We ran PBEsol calculations in SIESTA 5.4.2 on 10 films that contain zirconium and collected their ionisation energy, electron affinity and band gap in the table below. The crystal structures were relaxed beforehand with PBE, not with the method used for these values.

```
crystal	crystal structure	film	ionisation energy (eV)	electron affinity (eV)	band gap (eV)
ZrHfO4(010)	Pc	5.3 Å	7.10	3.3	3.82
ZrO2(100)	Pca2_1	8.0 Å	7.04	3.4	3.60
ZrTiO4(010)	P2_12_12	10.3 Å	6.60	3.7	2.87
MgZrO3(11-20)	R3c	10.7 Å	6.39	2.6	3.75
ZrGeO4(100)	I-4m2	5.8 Å	6.36	3.9	2.42
ZrTiS4(010)	P2_1/m	5.6 Å	5.96	5.4	0.54
Sr2ZrTiO6(100)	I4/m	11.4 Å	5.79	2.9	2.88
Li2ZrO3(010)	C2/c	13.6 Å	5.33	2.5	2.79
MgZrN2(11-20)	R-3m	9.7 Å	3.66	2.3	1.31
ZrSiC2(11-20)	R3m	9.9 Å	3.33	2.6	0.74
```

If you sort by ionisation energy, you will see the band gap climb along with it for most of the crystals, though not for every one. For ZrGeO4(100) and Sr2ZrTiO6(100) the rule breaks down. The ionisation energy is 6.36 eV for ZrGeO4(100) and 5.79 eV for Sr2ZrTiO6(100), while the band gap is 2.42 eV for ZrGeO4(100) and 2.88 eV for Sr2ZrTiO6(100), so the band gap of ZrGeO4(100) is smaller.

ZrTiS4(010) and Li2ZrO3(010) likewise do not follow the tendency. Although ZrTiS4(010) has the higher ionisation energy of the two (5.96 eV versus 5.33 eV), ZrTiS4(010) has a smaller band gap, with 0.54 eV versus 2.79 eV for Li2ZrO3(010). Averaged over the 7 crystals that contain oxygen, the band gap is 3.16 eV, compared with 0.86 eV for the remaining ones.